What follows are calculated distance to the site's neighbours and change in volume per atom for 21 chlorine-doped crystals. I did the calculations in VASP at the r2SCAN level.

```
crystal	crystal structure	defect	mean distance to neighbours (Å)	change in volume (%)
Zn3CdTeS3	P3m1	Cl-doped, cell of 32 atoms	2.70	0.32
AlInO3	R-3	Cl-doped, cell of 40 atoms	2.35	4.23
TiWC2	R-3m	Cl-doped, cell of 52 atoms	2.48	2.73
MoB2	P6/mmm	Cl-doped, cell of 24 atoms	2.39	10.22
Hf2TiCN2	P3m1	Cl-doped, cell of 24 atoms	2.46	3.48
SrCa4S5	R-3m	Cl-doped, cell of 30 atoms	2.98	-0.25
K2S	antifluorite	Cl-doped, cell of 24 atoms	3.37	2.95
HfTiO4	P-42_1m	Cl-doped, cell of 24 atoms	2.46	5.11
HfTaB2	P4/mmm	Cl-doped, cell of 32 atoms	2.48	1.67
ZnIn4CdO8	F-43m	Cl-doped, cell of 28 atoms	2.61	4.35
Ga4SnSb2Te	I-42m	Cl-doped, cell of 32 atoms	2.80	0.50
Ba3Zr2O7	I4/mmm	Cl-doped, cell of 24 atoms	2.70	4.02
ZnS	wurtzite	Cl-doped, cell of 36 atoms	2.53	2.07
PdTe2	Pa-3	Cl-doped, cell of 24 atoms	2.90	-0.24
Cs2Al2As2O7	Imm2	Cl-doped, cell of 26 atoms	2.31	5.74
Mg4Te3Se	P-4m2	Cl-doped, cell of 32 atoms	2.69	0.50
Cu2ZnSnSe4	I-42m	Cl-doped, cell of 32 atoms	2.62	0.70
Hf4C3N	R-3m	Cl-doped, cell of 32 atoms	2.49	2.09
C	diamond	Cl-doped, cell of 54 atoms	1.89	4.04
ZrSeS	Imma	Cl-doped, cell of 24 atoms	2.73	-0.82
TiN	NiAs type	Cl-doped, cell of 36 atoms	2.32	3.22
```

I see a general trend: a larger change in volume per atom usually comes with a smaller distance to the site's neighbours. Compare Cl-doped Ba3Zr2O7 with Cl-doped HfTaB2. The change in volume per atom of Cl-doped Ba3Zr2O7 is 4.02 %, that of Cl-doped HfTaB2 1.67 %, but the distance to the site's neighbours of Cl-doped Ba3Zr2O7, 2.70 Å, is larger than that of Cl-doped HfTaB2, 2.48 Å.

For the 5 crystals that contain sulfur I get a mean distance to the site's neighbours of 2.86 Å, against 2.50 Å for all the others. Take Cl-doped Ba3Zr2O7 and Cl-doped C: the change in volume per atom hardly differs (4.02 % against 4.04 %), while the distance to the site's neighbours goes from 2.70 Å to 1.89 Å. Of all the crystals here, Cl-doped K2S has the largest distance to the site's neighbours, 3.37 Å, and Cl-doped C the smallest distance to the site's neighbours, 1.89 Å.